Volume per atom, elastic constant C12, formation energy and minimum optical phonon frequency of crystals of space group P-6m2 that contain bismuth

The table below covers 11 crystals of space group P-6m2 that contain bismuth and gives the volume per atom, elastic constant C12, formation energy and minimum optical phonon frequency of each. MACE-MPA-0 calculations in MACE supply every value.

```
crystal    volume per atom (Å³)  C12 (GPa)  formation energy (eV/atom)  min. optical phonon at Γ (cm⁻¹)
Mn3Cr3Bi2                16.651      41.33                        0.40                               62
Mn4Bi3As                 21.493      44.36                        0.10                               53
Ni4Bi3Sb                 19.427      70.53                       −0.09                               59
Ni3SnBi                  16.826      98.54                        0.01                               57
GaNi3Bi                  15.776     108.88                        0.05                               40
InCo4Bi                  14.547     128.02                        0.39                              −61
Ca3BiAs2P                35.851      42.00                       −0.55                               54
Ni2SnBi                  18.769      75.32                       −0.12                              107
AlNi3Bi                  15.662     115.26                       −0.01                               54
Pd4Bi3Sb                 22.686      81.16                       −0.36                               42
InNi3Bi                  16.847      95.96                        0.06                               50
```

The table's highest elastic constant C12 belongs to InCo4Bi (128.02 GPa), its lowest to Mn3Cr3Bi2 (41.33 GPa). In most cases, a crystal whose elastic constant C12 is higher has a smaller volume per atom.

Compare Pd4Bi3Sb with Mn3Cr3Bi2: Pd4Bi3Sb has a higher elastic constant C12 (81.16 GPa against 41.33 GPa), and still its volume per atom is larger (22.686 Å³ against 16.651 Å³). The series AlNi3Bi 115.26 GPa, GaNi3Bi 108.88 GPa, InNi3Bi 95.96 GPa replaces one element by the next one down its group, and the elastic constant C12 drops at every step. Mn3Cr3Bi2 and Ca3BiAs2P match closely in elastic constant C12 (41.33 GPa against 42.00 GPa) and still differ clearly in volume per atom (16.651 Å³ against 35.851 Å³). In the table of phonon frequencies, the minus sign denotes an imaginary frequency. A structure with an imaginary frequency is not stable as it stands.